## Table of elastic constant C12 and volume per atom for crystals of space group P4/nmm

The table below lists the elastic constant C12 and volume per atom of 6 crystals of space group P4/nmm, calculated with SevenNet-l3i5 in SevenNet 0.13.0.

| crystal | C12 (GPa) | volume per atom (Å³) |
|---|---|---|
| ThPTe | 49 | 26.422 |
| AgBiTeO | 60 | 21.787 |
| ThSO | 88 | 17.933 |
| Pt2Sb | 125 | 18.748 |
| ZrTiC2 | 134 | 11.730 |
| ZrNbC2 | 196 | 12.332 |

The volume per atom is largest for ThPTe and smallest for ZrTiC2, at 26.422 Å³ and 11.730 Å³ respectively. As a rule, though not without exception, a crystal with a higher elastic constant C12 has a smaller volume per atom. An exception: Pt2Sb has a higher elastic constant C12 than ThSO (125 GPa and 88 GPa), but the volume per atom of Pt2Sb, 18.748 Å³, is larger than that of ThSO, 17.933 Å³.